# Crystals of space group P3m1 that contain selenium compared by band gaps

The rows hold 16 crystals of space group P3m1 that contain selenium. Their band gaps are calculated values, obtained with TASK in GPAW. Before these calculations, each structure was relaxed with PBE. Unlike the other values, mean atomic mass is taken directly from the formula.

| crystal | mean atomic mass (u) | band gap (eV) |
|---|---|---|
| Zn2HgSeS2 | 79 | 0.68 |
| Zn6Te2SeS3 | 69 | 1.55 |
| Zn2CdSe3 | 80 | 2.15 |
| Cd2SeS | 84 | 2.12 |
| Zn2CdSeS2 | 64 | 1.95 |
| MgCdSe2 | 74 | 2.87 |
| Zn2CdTeSe2 | 88 | 1.71 |
| Zn2SeS | 60 | 2.99 |
| GeSn2Te2Se | 107 | 0.76 |
| ZnCdSe2 | 84 | 2.08 |
| CdSnSe2 | 97 | 1.60 |
| MgZnSeS | 50 | 3.30 |
| Zn3CdSe4 | 78 | 2.23 |
| Zn2CdTe2Se | 96 | 1.38 |
| Mg4Te3Se | 70 | 4.26 |
| Mg2SeS | 40 | 5.25 |

The largest band gap belongs to Mg2SeS (5.25 eV), and the smallest band gap to Zn2HgSeS2 (0.68 eV). Mean atomic mass and band gap run in opposite directions, as a rule. A higher mean atomic mass mostly comes with a smaller band gap. One exception is Zn2CdSe3. Its mean atomic mass is higher than that of Zn6Te2SeS3, 80 u against 69 u. Yet its band gap is larger, 2.15 eV against 1.55 eV. Compare Zn6Te2SeS3 (mean atomic mass 69 u, band gap 1.55 eV) with Mg4Te3Se (mean atomic mass 70 u, band gap 4.26 eV). The mean atomic mass is nearly equal, the band gap is not.